### Elastic constant C11, minimum optical phonon frequency and shear modulus for a set of crystals that contain phosphorus

This entry records calculated elastic constant C11, minimum optical phonon frequency and shear modulus for 8 crystals that contain phosphorus. All values were obtained with LDA as implemented in ABINIT 10.8.3.

```
crystal       structure  C11 (GPa)  min. optical phonon at Γ (cm⁻¹)  shear modulus (GPa)
ZrCoP      half-Heusler        335                           269.67                 93.0
LiZnP      half-Heusler        145                           246.01                 59.4
Al2BAsP2          I-4m2        185                            94.62                 56.2
Al2GaAsP2         I-4m2        158                            93.62                 47.7
Al3As2P           I-4m2        147                            90.73                 43.7
Al2InAsP2         I-4m2        142                            79.14                 40.7
In4SbP3           P-43m         89                            53.63                 29.2
In3As2P           I-4m2        109                            50.21                 29.7
```

- Of the crystals in the table, ZrCoP has the highest minimum optical phonon frequency (269.67 cm⁻¹) and In3As2P the lowest (50.21 cm⁻¹).
- A higher minimum optical phonon frequency generally goes together with a higher shear modulus in this table.
- In4SbP3 and In3As2P run against this tendency. In4SbP3 has the higher minimum optical phonon frequency of the two (53.63 cm⁻¹ against 50.21 cm⁻¹), yet its shear modulus is lower (29.2 GPa against 29.7 GPa).
- Taking the 5 crystals that contain arsenic as a group gives a mean minimum optical phonon frequency of 81.66 cm⁻¹, compared with 189.77 cm⁻¹ for the rest of the table.